Calculated band gap and formation energy for crystals of space group Cc

In this section we compare 16 crystals of space group Cc. With PBE in VASP 6.6.1, we calculate their band gap and formation energy, which the table lists. These calculations cannot tell whether every crystal here can actually be made. Some exist only on paper.

\begin{tabular}{lrr}
\hline
crystal & band gap (eV) & formation energy (eV/atom) \\
\hline
Sr2Hf2Pb2As & 0.0 & -0.40 \\
LaPd3I2N2 & 0.0 & -0.23 \\
Nb4AsP3 & 0.0 & -0.94 \\
FeNi3B3 & 0.0 & -0.25 \\
GaIn2N3 & 0.2 & -0.07 \\
Au2PbS3 & 0.4 & -0.05 \\
Au2BiSbS4 & 1.3 & -0.19 \\
SnCO4 & 1.7 & -1.20 \\
HfSi2N4 & 1.9 & -1.11 \\
Zr2SiN4 & 2.0 & -1.28 \\
HfAu2S3 & 2.1 & -0.68 \\
HfWO5 & 2.3 & -2.67 \\
Hf2SiN4 & 2.3 & -1.34 \\
SrLiB3S6 & 2.9 & -0.91 \\
GeCO4 & 3.5 & -1.21 \\
SiCO4 & 6.5 & -1.80 \\
\hline
\end{tabular}

- Of all the crystals here, Au2PbS3 shows the highest formation energy, at −0.05 eV/atom, while HfWO5 shows the lowest formation energy, at −2.67 eV/atom.
- Crystals with a higher formation energy tend to have a smaller band gap.
- The trend breaks for Au2BiSbS4 and Nb4AsP3. Although the formation energy of Au2BiSbS4 is higher (−0.19 eV/atom, compared with −0.94 eV/atom for Nb4AsP3), the band gap of Au2BiSbS4 is larger (1.3 eV, compared with 0.0 eV).
- The same happens with SrLiB3S6 and Zr2SiN4. SrLiB3S6 has the higher formation energy, at −0.91 eV/atom compared with −1.28 eV/atom for Zr2SiN4, but its band gap is larger, at 2.9 eV against 2.0 eV.
- The formation energy climbs steadily through the series SiCO4 −1.80 eV/atom, GeCO4 −1.21 eV/atom, SnCO4 −1.20 eV/atom, in which one element moves down its group.